Crystals of space group P4/mmm: effective electron mass, density, formation energy and minimum direct gap

Each row gives the calculated effective electron mass, density, formation energy and minimum direct gap of one of 8 crystals of space group P4/mmm (PBEsol, GPAW 26.7.0).

| crystal | electron mass (mₑ) | density (g/cm³) | formation energy (eV/atom) | minimum direct gap (eV) |
|---|---|---|---|---|
| Ba2HfGeO6 | 0.29 | 7.8 | -2.8152 | 1.836 |
| CaTi2ZnO6 | 0.39 | 4.4 | -2.5341 | 1.116 |
| CsRbCa2Cl6 | 0.40 | 2.8 | -2.3287 | 5.382 |
| Cs2BrF | 0.41 | 3.9 | -2.1425 | 4.307 |
| KBaI2Br | 0.43 | 3.1 | -1.7917 | 3.381 |
| Cs2NaGaCl6 | 0.61 | 3.5 | -1.6263 | 1.006 |
| LaScAl2O6 | 0.70 | 5.5 | -3.1303 | 2.193 |
| YH2F | 0.77 | 2.4 | -1.5041 | 2.358 |

Where the formation energy is higher, the density tends to be lower. Cs2NaGaCl6 goes against this: its formation energy is higher than that of CsRbCa2Cl6 (-1.6263 eV/atom against -2.3287 eV/atom), yet its density is higher (3.5 g/cm³ against 2.8 g/cm³).

Averaged over the 3 crystals that contain oxygen, the density is 5.9 g/cm³, against 3.1 g/cm³ for the remainder. The highest density belongs to Ba2HfGeO6 (7.8 g/cm³), the lowest to YH2F (2.4 g/cm³).